The table lists the outward shift of the neighbours and gap between filled and empty levels of 10 point defects in crystals that contain zinc, calculated with PBE in GPAW 26.7.0.

```json
[
  {"crystal": "ZnSiCl6", "crystal structure": "R-3", "defect": "Si-on-Zn antisite, cell of 32 atoms", "mean outward shift of neighbours (Å)": 0.07, "gap between filled and empty levels (eV)": 1.655},
  {"crystal": "Zn2PI", "crystal structure": "–", "defect": "Zn vacancy (3-fold site), sheet, cell of 35 atoms", "mean outward shift of neighbours (Å)": -0.02, "gap between filled and empty levels (eV)": 0.000},
  {"crystal": "ZnSe", "crystal structure": "wurtzite", "defect": "Zn-on-Se antisite, cell of 36 atoms", "mean outward shift of neighbours (Å)": 0.06, "gap between filled and empty levels (eV)": 0.000},
  {"crystal": "Li2Zn2AsP", "crystal structure": "R3m", "defect": "As vacancy, +1.2% biaxial strain in the (0001) plane, cell of 23 atoms", "mean outward shift of neighbours (Å)": -0.13, "gap between filled and empty levels (eV)": 0.000},
  {"crystal": "Zn3SeS2", "crystal structure": "Cm", "defect": "S-on-Se antisite, +1.2% biaxial strain in the (11-20) plane, cell of 24 atoms", "mean outward shift of neighbours (Å)": -0.08, "gap between filled and empty levels (eV)": 1.381},
  {"crystal": "BaZnBO3F", "crystal structure": "P-6", "defect": "B vacancy, cell of 27 atoms", "mean outward shift of neighbours (Å)": -0.19, "gap between filled and empty levels (eV)": 0.662},
  {"crystal": "ZnCdTe2", "crystal structure": "P3m1", "defect": "Zn-on-Te antisite (next to 1 Cd and 3 Zn), cell of 36 atoms", "mean outward shift of neighbours (Å)": 0.09, "gap between filled and empty levels (eV)": 0.000},
  {"crystal": "ZnCdHgS3", "crystal structure": "P3m1", "defect": "Cd-on-Hg antisite, cell of 24 atoms", "mean outward shift of neighbours (Å)": -0.03, "gap between filled and empty levels (eV)": 0.662},
  {"crystal": "Zn2CdSe3", "crystal structure": "P3m1", "defect": "Se vacancy (next to 3 Cd and 1 Zn), cell of 23 atoms", "mean outward shift of neighbours (Å)": -0.27, "gap between filled and empty levels (eV)": 1.217},
  {"crystal": "Zn4Te3Se", "crystal structure": "R3m", "defect": "Zn vacancy (site 4 of 4), cell of 31 atoms", "mean outward shift of neighbours (Å)": -0.16, "gap between filled and empty levels (eV)": 0.000}
]
```

Knowing the outward shift of the neighbours of a crystal in this set gives little indication of its gap between filled and empty levels. The largest outward shift of the neighbours here belongs to the Zn-on-Te antisite in ZnCdTe2 (0.09 Å), and the smallest to the Se vacancy in Zn2CdSe3 (-0.27 Å).